## Electron affinity, ionisation energy and surface energy of films that contain germanium

The table lists the electron affinity, ionisation energy and surface energy of 18 films that contain germanium. The values were calculated with r2SCAN in the unnamed plane-wave code.

```
crystal             crystal structure    film  electron affinity (eV)  ionisation energy (eV)  surface energy (J/m²)
Li2GeO3(100)                   Cmc2_1  14.5 Å                    1.97                     6.5                    0.7
SrGeF6(110)                     Fm-3m   5.9 Å                    2.45                     8.9                    0.5
Mg4SiGe(101)                   P4/mmm   7.2 Å                    2.53                     3.4                    0.7
LiGe2N3(110)                   Cmc2_1   9.6 Å                    2.99                     5.9                    1.5
HfGeO4(101)                    I4_1/a   4.4 Å                    3.17                     7.3                    1.3
Ca2Ge3O8(110)                    C2/m  15.4 Å                    3.28                     7.0                    1.0
GeSn2C(100)                    Pmn2_1   3.9 Å                    3.81                     4.8                    0.7
TiNiGe(110)              half-Heusler  11.9 Å                    3.99                     4.3                    2.4
MgGeP2(010)                    Pna2_1  16.3 Å                    4.02                     5.6                    0.7
GePb4C3(11-20)                   P3m1   9.8 Å                    4.21                     4.2                    0.6
ZrGeTe4(110)                   Cmc2_1   7.7 Å                    4.31                     4.9                    0.6
CdGeN2(010)                    Pna2_1   6.9 Å                    4.49                     5.8                    1.6
Si3Ge3Sn2C2(11-20)                R3m   3.7 Å                    4.52                     4.6                    0.5
LiGeBO4(100)                      I-4   4.5 Å                    4.64                     7.5                    1.5
ZnGeO3(100)                      Pnma   7.6 Å                    4.84                     6.9                    1.2
MgAg2GeTe4(100)                 I-42m  12.7 Å                    5.20                     5.7                    0.4
In2Ge2O7(110)                    C2/m  10.5 Å                    5.36                     7.7                    1.0
GeO2(110)                      rutile   6.3 Å                    5.83                     8.5                    1.0
```

The lowest ionisation energy is found for Mg4SiGe(101), with 3.4 eV. The highest is found for SrGeF6(110), with 8.9 eV. In this table, the ionisation energy and the surface energy show no clear relation. The table holds 7 crystals that contain oxygen. The mean ionisation energy is 7.3 eV for these and 5.3 eV for the rest.